Computed band gap, density and mean nearest-neighbour distance of crystals of space group Imm2

The table lists the band gap, density and mean nearest-neighbour distance of 10 crystals of space group Imm2, calculated with RPBE in GPAW.

```
crystal,band gap (eV),density (g/cm³),mean nearest-neighbour distance (Å)
GeSn3Pb2,0.000,6.160,2.8801
NiPtMo,0.000,13.656,2.6652
NbNiPt,0.000,12.852,2.7185
Si2GeSn3,0.000,4.585,2.6220
VNiPt,0.000,12.552,2.6257
Ga2InN3,0.471,6.023,2.0323
Ga3AsP2,0.889,4.217,2.4343
AlGa2As2P,0.969,4.093,2.4524
LuYGaN3,1.121,7.911,2.2860
LuAlGaN3,1.282,7.861,2.1188
```

- Range of the mean nearest-neighbour distance: from 2.0323 Å for Ga2InN3 to 2.8801 Å for GeSn3Pb2.
- The mean nearest-neighbour distance tends to be smaller where the band gap is larger.
- An exception: the band gap of AlGa2As2P is larger than that of Ga2InN3 (0.969 eV against 0.471 eV), but its mean nearest-neighbour distance is larger (2.4524 Å against 2.0323 Å).